## Comparing minimum direct gap and maximum zone-centre phonon frequency without LO shift across crystals of space group P3m1

Below, the table shows the minimum direct gap and maximum zone-centre phonon frequency without LO shift of 10 crystals of space group P3m1, as we calculate them with r2SCAN in VASP.

| crystal | minimum direct gap (eV) | max. phonon at Γ, no LO shift (cm⁻¹) |
|---|---|---|
| MgHgTeSe | 0.287 | 284.9 |
| Al2GaSb2As | 0.588 | 358.4 |
| Al6Sb3As2P | 0.840 | 431.0 |
| Al4SbAs2P | 0.929 | 437.4 |
| Cd3SnTeSe3 | 0.993 | 177.5 |
| MgCd3TeSe3 | 1.176 | 304.8 |
| YScIn2N4 | 1.192 | 634.8 |
| SiSnP2 | 1.400 | 515.8 |
| YScBN3 | 1.674 | 727.3 |
| Al3InN4 | 1.829 | 836.1 |

At 836.1 cm⁻¹, the maximum zone-centre phonon frequency without LO shift of Al3InN4 is the highest maximum zone-centre phonon frequency without LO shift in the table. The lowest maximum zone-centre phonon frequency without LO shift belongs to Cd3SnTeSe3, with 177.5 cm⁻¹. The minimum direct gap and the maximum zone-centre phonon frequency without LO shift mostly rise together: a larger minimum direct gap usually comes with a higher maximum zone-centre phonon frequency without LO shift. Compared with Al2GaSb2As, Cd3SnTeSe3 goes against the trend. It has a larger minimum direct gap, 0.993 eV instead of 0.588 eV, and still its maximum zone-centre phonon frequency without LO shift of 177.5 cm⁻¹ is lower than the 358.4 cm⁻¹ of Al2GaSb2As. If we split the table, the 3 crystals that contain nitrogen reach a mean maximum zone-centre phonon frequency without LO shift of 732.7 cm⁻¹, and the rest reach 358.5 cm⁻¹.